# Point defects in crystals that contain silicon: outward shift of the neighbours and maximum shift of a host atom

The table we put together listed the outward shift of the neighbours and maximum shift of a host atom of 15 point defects in crystals that contain silicon, all calculated with Tersoff in LAMMPS 22 Jul 2025.

| crystal | crystal structure | defect | mean outward shift of neighbours (Å) | max. shift of a host atom (Å) |
|---|---|---|---|---|
| Si5Ge7 | Cm | Si vacancy (site 4 of 5), cell of 35 atoms | -0.6 | 2.46 |
| Si5Ge2 | Cm | Ge vacancy (site 3 of 4), cell of 41 atoms | -0.6 | 1.87 |
| Si15Ge | Cm | Si vacancy (site 7 of 15), cell of 47 atoms | -0.5 | 1.63 |
| SiGe | I-4m2 | Ge vacancy (next to 2 Ge and 2 Si), −0.8% biaxial strain in the (001) plane, cell of 29 atoms | -0.5 | 0.59 |
| SiO2 | Cm | O vacancy (site 8 of 14), cell of 35 atoms | -0.3 | 0.60 |
| SiC | P6_3mc | C-on-Si antisite (site 2 of 2), −0.75% biaxial strain in the (0001) plane, cell of 32 atoms | -0.2 | 0.21 |
| Si2Ge | I-4m2 | Ge vacancy, cell of 29 atoms | -0.1 | 0.59 |
| Si3Ge | P3m1 | Si vacancy (site 8 of 9), cell of 35 atoms | -0.1 | 0.58 |
| Si7Ge | C2/m | Ge-on-Si antisite (site 1 of 7), cell of 32 atoms | 0.0 | 0.04 |
| SiGe2 | P3m1 | Ge vacancy (site 6 of 8), cell of 35 atoms | 0.1 | 0.11 |
| Si3Ge7 | R3m | Ge vacancy (site 2 of 7), cell of 29 atoms | 0.1 | 0.11 |
| SiGe3 | P3m1 | Ge vacancy (site 8 of 9), cell of 47 atoms | 0.1 | 0.24 |
| Si5Ge3 | Pmm2 | Si vacancy (next to 2 Ge and 2 Si), +1.5% biaxial strain in the (001) plane, cell of 31 atoms | 0.2 | 0.30 |
| Si7C | Amm2 | Si vacancy (site 3 of 5), cell of 31 atoms | 0.5 | 0.51 |
| Si3C5 | P-43m | C vacancy (next to 4 C), cell of 31 atoms | 0.6 | 0.55 |

- When we split the table, the 3 crystals that contain carbon averaged an outward shift of the neighbours of 0.3 Å and the rest one of -0.2 Å.
- When we lined up outward shift of the neighbours against maximum shift of a host atom, the crystals with a larger outward shift of the neighbours mostly had a smaller maximum shift of a host atom, though not in every case.
- An exception we marked was the C vacancy in Si3C5. Its outward shift of the neighbours of 0.6 Å was larger than the 0.0 Å of the Ge-on-Si antisite in Si7Ge, but its maximum shift of a host atom of 0.55 Å came out larger than the 0.04 Å of the Ge-on-Si antisite in Si7Ge.
- Likewise, when we put the Si vacancy in Si7C next to the C-on-Si antisite in SiC, the Si vacancy in Si7C had the larger outward shift of the neighbours at 0.5 Å compared with -0.2 Å, but for maximum shift of a host atom it was the other way round from what the trend suggested, with 0.51 Å for the Si vacancy in Si7C being larger than 0.21 Å for the C-on-Si antisite in SiC.